Calculations with PET-OMat-S in UPET gave the elastic constant C12, elastic constant C33 and Young's modulus of 8 crystals that contain phosphorus. These values are collected in the table.

```
crystal	structure	C12 (GPa)	C33 (GPa)	Young's modulus (GPa)
Ca3Ag3Sb2P	P-6	29.12	93.18	75
Ga2InAsP2	I-4m2	25.03	98.44	92
Ga4In3P7	R3m	39.61	140.73	96
Li2FeCoP2	P-4m2	48.74	115.59	128
Ga3P2N	P3m1	52.21	197.06	130
YNi2P2C	I4/mmm	124.61	348.87	152
FeCoP	P-62m	169.44	361.93	268
TaNbMoP3	P3m1	111.22	450.83	308
```

In most pairs of crystals, the one with the higher Young's modulus also has the higher elastic constant C33. Li2FeCoP2 and Ga4In3P7 break the tendency. With 128 GPa, the Young's modulus of Li2FeCoP2 is higher than the 96 GPa of Ga4In3P7. Its elastic constant C33, 115.59 GPa, is lower than the 140.73 GPa of Ga4In3P7.